Listed here are 12 crystals of the CsCl type with their maximum zone-centre phonon frequency without LO shift and lattice parameter a, calculated with PW91 in VASP. The mean atomic mass follows directly from the formula and was not calculated.

| crystal | mean atomic mass (u) | max. phonon at Γ, no LO shift (cm⁻¹) | a (Å) |
|---|---|---|---|
| TaRu | 141.0 | 130.8 | 3.1773 |
| HfRu | 139.8 | 160.0 | 3.2455 |
| TaNb | 136.9 | 185.7 | 3.3230 |
| CoPt | 127.0 | 191.1 | 3.0160 |
| MgAu | 110.6 | 186.8 | 3.3063 |
| CeMg | 82.2 | 215.0 | 3.8168 |
| MgAg | 66.1 | 193.2 | 3.3321 |
| RuSi | 64.6 | 210.1 | 2.9443 |
| AlRu | 64.0 | 304.5 | 3.0065 |
| TiZn | 56.6 | 217.2 | 3.1447 |
| TiCo | 53.4 | 222.6 | 2.9781 |
| TiNi | 53.3 | 197.9 | 3.0085 |

The maximum zone-centre phonon frequency without LO shift ranges from 130.8 cm⁻¹ for TaRu to 304.5 cm⁻¹ for AlRu. Where the mean atomic mass is higher, the maximum zone-centre phonon frequency without LO shift is usually lower. The tendency does not hold for AlRu and TiNi. Although the mean atomic mass of AlRu is higher (64.0 u against 53.3 u), its maximum zone-centre phonon frequency without LO shift is higher (304.5 cm⁻¹ against 197.9 cm⁻¹). The mean atomic mass of RuSi (64.6 u) is close to that of AlRu (64.0 u). The maximum zone-centre phonon frequency without LO shift, however, is 210.1 cm⁻¹ for RuSi and 304.5 cm⁻¹ for AlRu.